Numerical results for crystals of three elements: band gaps

Listed below are 8 crystals of three elements with their band gaps, calculated in ABINIT 10.8.3 at the PBE level. The structures used here come from a prior relaxation with rev-vdW-DF2. Unlike the other columns, the mean atomic mass comes directly from the formula.

```
crystal          band gap (eV)  mean atomic mass (u)
NbWS4 (Cm)               0.000                 67.50
Ge8Se7S (Cm)             0.721                 72.87
CdPbO2 (P4mm)            1.471                 87.90
Sn8Se5S3 (Cm)            0.697                 90.04
CrWSe4 (P-6m2)           0.353                 91.95
Sb4IN (P3m1)             0.000                104.66
W2Se3S (P3m1)            0.913                106.11
ReMoTe4 (P-6m2)          0.000                132.09
```

The mean atomic mass of Sb4IN, 104.66 u, is close to that of W2Se3S, 106.11 u. Their band gaps differ clearly: 0.000 eV against 0.913 eV. The table shows no clear relation between the mean atomic mass and the band gap.